### The volume per atom and lattice parameter b of crystals of space group Pnma that contain arsenic

Each row of the table is one of 11 crystals of space group Pnma that contain arsenic, with its volume per atom and lattice parameter b as obtained from PBE calculations in GPAW. PBE usually gives volumes slightly larger than measured, and so densities slightly too low.

| crystal | volume per atom (Å³) | b (Å) |
|---|---|---|
| PbAs2S4 | 23.550 | 3.758 |
| SnAs2S4 | 23.456 | 3.725 |
| GeAs2S4 | 23.104 | 3.659 |
| CuAsS | 20.061 | 3.837 |
| MoAs | 16.430 | 3.382 |
| CrAs | 15.920 | 3.580 |
| VAs | 15.391 | 3.343 |
| MnAs | 15.318 | 3.542 |
| CoPdAs | 13.853 | 3.685 |
| FeAs | 13.630 | 3.286 |
| CoAs | 13.484 | 3.480 |

The volume per atom mostly follows the lattice parameter b, so that a larger lattice parameter b tends to come with a larger volume per atom. MoAs and CoPdAs are one counterexample. The lattice parameter b of CoPdAs (3.685 Å) is larger than that of MoAs (3.382 Å), but the volume per atom of CoPdAs (13.853 Å³) is smaller than that of MoAs (16.430 Å³). Another case that does not follow the tendency is CuAsS compared with SnAs2S4. With 3.837 Å, CuAsS has the larger lattice parameter b of the two, against 3.725 Å for SnAs2S4, but its volume per atom of 20.061 Å³ is smaller than the 23.456 Å³ found for SnAs2S4. A steady rise in the lattice parameter b is seen in the series GeAs2S4 3.659 Å, SnAs2S4 3.725 Å, PbAs2S4 3.758 Å, where one element is replaced by the next one down its group. At 3.837 Å, the lattice parameter b of CuAsS is the largest in this set, while FeAs has the smallest lattice parameter b, 3.286 Å. If only the 4 crystals that contain sulfur are considered, the mean lattice parameter b is 3.745 Å. The remaining crystals give a mean of 3.471 Å.